Crystals of space group Pmm2 that contain carbon: lattice parameter c, density and mean nearest-neighbour distance

For 11 crystals of space group Pmm2 that contain carbon, the lattice parameter c, density and mean nearest-neighbour distance given here were calculated with SevenNet-0, using SevenNet 0.13.0.

```
crystal   c (Å)  density (g/cm³)  mean nearest-neighbour distance (Å)
TaNbCN     5.23            10.88                                2.257
Si11C      5.35             2.41                                2.211
WMo3C4     5.08            10.25                                2.196
WMoC2      5.08            11.96                                2.198
TaWCN      5.18            14.69                                2.213
VW2MoC4    5.02            11.44                                2.170
RuW2MoC4   5.07            12.15                                2.175
TaW2MoC4   5.14            13.23                                2.207
TaCrCN     4.95            10.90                                2.126
TaMoCN     5.12            11.52                                2.203
SiC        4.50             3.09                                1.835
```

At 5.35 Å, the lattice parameter c of Si11C is the largest listed here. The smallest value, 4.50 Å, is that of SiC. As a rule, though with some exceptions, the crystals with the larger mean nearest-neighbour distances also have the larger lattice parameters c. For TaNbCN (mean nearest-neighbour distance 2.257 Å, lattice parameter c 5.23 Å) and Si11C (mean nearest-neighbour distance 2.211 Å, lattice parameter c 5.35 Å), the tendency fails: the larger mean nearest-neighbour distance belongs to TaNbCN, yet its lattice parameter c is smaller. The series TaCrCN 4.95 Å, TaMoCN 5.12 Å, TaWCN 5.18 Å replaces one element by the next heavier one in its group, and the lattice parameter c increases each time.